Table: density, band gap and volume per atom of crystals of two elements

For 17 crystals of two elements, the density, band gap and volume per atom were calculated with HSE06 using VASP. The results are tabulated below. The column for mean atomic mass came from the chemical formula alone, not from any calculation.

```json
[
  {"crystal": "TlCl", "structure": "rock salt", "mean atomic mass (u)": 119.9, "density (g/cm³)": 5.767, "band gap (eV)": 3.33, "volume per atom (Å³)": 34.53},
  {"crystal": "BaS2", "structure": "Immm", "mean atomic mass (u)": 67.2, "density (g/cm³)": 3.658, "band gap (eV)": 2.10, "volume per atom (Å³)": 30.48},
  {"crystal": "SnSb", "structure": "rock salt", "mean atomic mass (u)": 120.2, "density (g/cm³)": 6.999, "band gap (eV)": 0.00, "volume per atom (Å³)": 28.53},
  {"crystal": "CaSe", "structure": "rock salt", "mean atomic mass (u)": 59.5, "density (g/cm³)": 3.766, "band gap (eV)": 3.04, "volume per atom (Å³)": 26.25},
  {"crystal": "GeS2", "structure": "P3_121", "mean atomic mass (u)": 45.6, "density (g/cm³)": 3.230, "band gap (eV)": 3.14, "volume per atom (Å³)": 23.43},
  {"crystal": "GaAs", "structure": "rock salt", "mean atomic mass (u)": 72.3, "density (g/cm³)": 6.351, "band gap (eV)": 0.00, "volume per atom (Å³)": 18.91},
  {"crystal": "Au3Rh", "structure": "Cu3Au type", "mean atomic mass (u)": 173.5, "density (g/cm³)": 17.447, "band gap (eV)": 0.00, "volume per atom (Å³)": 16.51},
  {"crystal": "PtSi2", "structure": "fluorite", "mean atomic mass (u)": 83.8, "density (g/cm³)": 8.794, "band gap (eV)": 0.00, "volume per atom (Å³)": 15.81},
  {"crystal": "HfPd3", "structure": "Cu3Au type", "mean atomic mass (u)": 124.4, "density (g/cm³)": 13.169, "band gap (eV)": 0.00, "volume per atom (Å³)": 15.69},
  {"crystal": "PtRu", "structure": "P4/mmm", "mean atomic mass (u)": 148.1, "density (g/cm³)": 17.370, "band gap (eV)": 0.00, "volume per atom (Å³)": 14.16},
  {"crystal": "WO3", "structure": "ReO3 type", "mean atomic mass (u)": 58.0, "density (g/cm³)": 7.072, "band gap (eV)": 1.69, "volume per atom (Å³)": 13.61},
  {"crystal": "ZrC", "structure": "rock salt", "mean atomic mass (u)": 51.6, "density (g/cm³)": 6.639, "band gap (eV)": 0.00, "volume per atom (Å³)": 12.91},
  {"crystal": "GeC", "structure": "P6_3mc", "mean atomic mass (u)": 42.3, "density (g/cm³)": 5.943, "band gap (eV)": 3.03, "volume per atom (Å³)": 11.83},
  {"crystal": "ZrO2", "structure": "P2_1/c", "mean atomic mass (u)": 41.1, "density (g/cm³)": 5.816, "band gap (eV)": 5.31, "volume per atom (Å³)": 11.73},
  {"crystal": "ZnO", "structure": "P6_3/mmc", "mean atomic mass (u)": 40.7, "density (g/cm³)": 5.871, "band gap (eV)": 2.64, "volume per atom (Å³)": 11.51},
  {"crystal": "ZnO", "structure": "rock salt", "mean atomic mass (u)": 40.7, "density (g/cm³)": 6.865, "band gap (eV)": 2.67, "volume per atom (Å³)": 9.84},
  {"crystal": "MgO2", "structure": "Pa-3", "mean atomic mass (u)": 18.8, "density (g/cm³)": 3.316, "band gap (eV)": 6.50, "volume per atom (Å³)": 9.40}
]
```

In most cases, a crystal with a larger volume per atom also showed a higher mean atomic mass. BaS2 and PtRu were one exception. Although BaS2 had the larger volume per atom (30.48 Å³, against 14.16 Å³ for PtRu), its mean atomic mass of 67.2 u was lower than the 148.1 u of PtRu. The 5 crystals that contain oxygen had a mean volume per atom of 11.22 Å³. The others had a mean of 20.75 Å³.